### Computed maximum atomic spin moments, crystals that contain iron

Calculations with r2SCAN in VASP gave the maximum atomic spin moments of the 15 crystals that contain iron in this table. The structures had been relaxed beforehand with a different method, PBE+U. Only the mean atomic mass is taken from the formula. The calculations do not supply it.

```
crystal	structure	mean atomic mass (u)	max. spin moment of an atom (μB)
Li2Fe3MoO8	Cmc2_1	28.95	4.04
FeAgS2O8	C2/m	29.65	4.19
Fe4SiO7	P3	30.29	3.97
MgFeGeO4	Pnma	30.97	3.65
Fe5AgF12	Cmmm	34.17	3.92
Sr2AlFeO5	Ima2	37.56	4.01
Sr3V2FeO9	P-3m1	37.64	3.99
Cr2FeSbO6	R3	37.76	3.79
Zr2FeAuF11	C2/m	42.95	3.73
SrLaFe4O7	C2	43.22	3.72
FeAgSnO4	Pmc2_1	49.49	4.14
FeOsO4	C2/m	51.68	3.96
MnFeIr2O6	C2/m	59.12	4.45
InTlFeO3	Pnma	70.51	4.04
Tl14Fe2O9	P3	124.68	3.95
```

No clear link between maximum atomic spin moment and mean atomic mass appears in these data. A near-equal maximum atomic spin moment (3.96 μB against 3.95 μB) does not give FeOsO4 and Tl14Fe2O9 a similar mean atomic mass. It is 51.68 u for FeOsO4 and 124.68 u for Tl14Fe2O9.